The following table gives the distance to the site's neighbours, density of states near the Fermi level and change in volume per atom for 6 point defects in crystals that contain tungsten. The values are results of PBE calculations run in GPAW.

<table>
<tr><th>crystal</th><th>crystal structure</th><th>defect</th><th>mean distance to neighbours (Å)</th><th>DOS within 0.4 eV of the Fermi level (states/eV per atom)</th><th>change in volume (%)</th></tr>
<tr><td>WSiGe</td><td>I4mm</td><td>Hf-doped, cell of 27 atoms</td><td>2.74</td><td>0.257</td><td>1.798</td></tr>
<tr><td>AlW2Si3</td><td>P4mm</td><td>Ge-doped, cell of 24 atoms</td><td>2.71</td><td>0.333</td><td>0.698</td></tr>
<tr><td>W3MoSi6Ge2</td><td>Imm2</td><td>16.7% Zn</td><td>2.68</td><td>0.335</td><td>1.219</td></tr>
<tr><td>TaW2CN2</td><td>Cm</td><td>25% P</td><td>2.35</td><td>0.283</td><td>7.843</td></tr>
<tr><td>WSiC2</td><td>P6_3mc</td><td>12.5% Bi</td><td>2.28</td><td>0.366</td><td>3.617</td></tr>
<tr><td>GaW3N</td><td>Pm-3m</td><td>25% S</td><td>2.24</td><td>0.446</td><td>5.981</td></tr>
</table>

The density of states near the Fermi level and the distance to the site's neighbours show a broad tendency to run in opposite directions. Crystals with a higher density of states near the Fermi level mostly have a smaller distance to the site's neighbours. Against this tendency, Ge-doped AlW2Si3 has a higher density of states near the Fermi level than TaW2CN2 with 25% P (0.333 states/eV per atom and 0.283 states/eV per atom) but a larger distance to the site's neighbours (2.71 Å and 2.35 Å). The highest density of states near the Fermi level in the table belongs to GaW3N with 25% S (0.446 states/eV per atom), whereas the lowest density of states near the Fermi level is found for Hf-doped WSiGe (0.257 states/eV per atom).